### Crystals of space group C2/m that contain sulfur: effective electron mass, formation energy and minimum direct gap

The effective electron mass, formation energy and minimum direct gap of 19 crystals of space group C2/m that contain sulfur were calculated with r2SCAN+D3(BJ), using VASP, and are collected in the table.

```json
[
  {"crystal": "Sb2S3", "electron mass (mₑ)": 0.4, "formation energy (eV/atom)": -0.33, "minimum direct gap (eV)": 1.4},
  {"crystal": "Bi6Te3Se4S2", "electron mass (mₑ)": 0.2, "formation energy (eV/atom)": -0.35, "minimum direct gap (eV)": 1.2},
  {"crystal": "InSbS", "electron mass (mₑ)": 0.2, "formation energy (eV/atom)": -0.46, "minimum direct gap (eV)": 1.6},
  {"crystal": "PtSn2Se2S4", "electron mass (mₑ)": 0.4, "formation energy (eV/atom)": -0.54, "minimum direct gap (eV)": 1.4},
  {"crystal": "PtSnS4", "electron mass (mₑ)": 0.4, "formation energy (eV/atom)": -0.55, "minimum direct gap (eV)": 1.6},
  {"crystal": "Pt2Sn3S10", "electron mass (mₑ)": 0.7, "formation energy (eV/atom)": -0.56, "minimum direct gap (eV)": 1.8},
  {"crystal": "PtSn2S6", "electron mass (mₑ)": 0.5, "formation energy (eV/atom)": -0.57, "minimum direct gap (eV)": 1.8},
  {"crystal": "In4Se3S", "electron mass (mₑ)": 0.1, "formation energy (eV/atom)": -0.68, "minimum direct gap (eV)": 1.0},
  {"crystal": "W2TeS3", "electron mass (mₑ)": 0.6, "formation energy (eV/atom)": -0.73, "minimum direct gap (eV)": 1.5},
  {"crystal": "TiSn2S6", "electron mass (mₑ)": 1.1, "formation energy (eV/atom)": -0.86, "minimum direct gap (eV)": 0.9},
  {"crystal": "ZrSn3S8", "electron mass (mₑ)": 0.5, "formation energy (eV/atom)": -0.87, "minimum direct gap (eV)": 1.4},
  {"crystal": "ZrSn2Se2S4", "electron mass (mₑ)": 1.0, "formation energy (eV/atom)": -0.88, "minimum direct gap (eV)": 0.8},
  {"crystal": "HfSn2S6", "electron mass (mₑ)": 0.8, "formation energy (eV/atom)": -0.98, "minimum direct gap (eV)": 1.5},
  {"crystal": "NbSeSBr2", "electron mass (mₑ)": 1.3, "formation energy (eV/atom)": -1.07, "minimum direct gap (eV)": 1.2},
  {"crystal": "Zn3Bi2S2Cl8", "electron mass (mₑ)": 0.8, "formation energy (eV/atom)": -1.08, "minimum direct gap (eV)": 3.2},
  {"crystal": "Cd3Bi2S2Cl8", "electron mass (mₑ)": 0.8, "formation energy (eV/atom)": -1.09, "minimum direct gap (eV)": 3.1},
  {"crystal": "Zr2PtSnS8", "electron mass (mₑ)": 0.5, "formation energy (eV/atom)": -1.12, "minimum direct gap (eV)": 1.2},
  {"crystal": "Mg3Bi2S2Cl8", "electron mass (mₑ)": 1.0, "formation energy (eV/atom)": -1.41, "minimum direct gap (eV)": 2.4},
  {"crystal": "Hf2SnS6", "electron mass (mₑ)": 0.6, "formation energy (eV/atom)": -1.42, "minimum direct gap (eV)": 1.7}
]
```

- Of all the entries, Sb2S3 has the highest formation energy, at -0.33 eV/atom. The lowest is that of Hf2SnS6, at -1.42 eV/atom.
- Crystals with a larger effective electron mass mostly have a lower formation energy.
- Compare TiSn2S6 with Hf2SnS6: the effective electron mass is 1.1 mₑ and 0.6 mₑ respectively, so TiSn2S6 has the larger effective electron mass, yet its formation energy is higher (-0.86 eV/atom against -1.42 eV/atom).
- The mean formation energy is -1.19 eV/atom over the 3 crystals that contain chlorine and -0.75 eV/atom over the remainder.